Crystals of space group P-3m1 that contain oxygen: calculated lattice parameter a and minimum direct gap

Here we give the lattice parameter a and minimum direct gap for 8 crystals of space group P-3m1 that contain oxygen. These are calculated values, obtained with WC in Quantum ESPRESSO. Unlike the other columns, the mean atomic mass comes from the formula alone, not from the calculations.

| crystal | mean atomic mass (u) | a (Å) | minimum direct gap (eV) |
|---|---|---|---|
| AlGaCu2O4 | 36 | 2.9129 | 2.109 |
| Ca3SeO2 | 39 | 3.6073 | 1.649 |
| AlInCu2O4 | 42 | 3.0656 | 1.331 |
| Y2O3 | 45 | 3.6389 | 4.544 |
| GaInCu2O4 | 47 | 3.1309 | 1.018 |
| Sr3SeO2 | 62 | 3.8478 | 1.840 |
| Lu2O3 | 80 | 3.5101 | 4.348 |
| Ba3SeO2 | 87 | 4.1089 | 1.639 |

Sorting the table by mean atomic mass shows the lattice parameter a mostly increasing along with it. The trend has exceptions. GaInCu2O4 has a higher mean atomic mass than Ca3SeO2 (47 u against 39 u), yet its lattice parameter a, 3.1309 Å, is smaller than that of Ca3SeO2, 3.6073 Å. Averaged over the 3 crystals that contain copper, the lattice parameter a is 3.0365 Å. For the remaining crystals the mean is 3.7426 Å.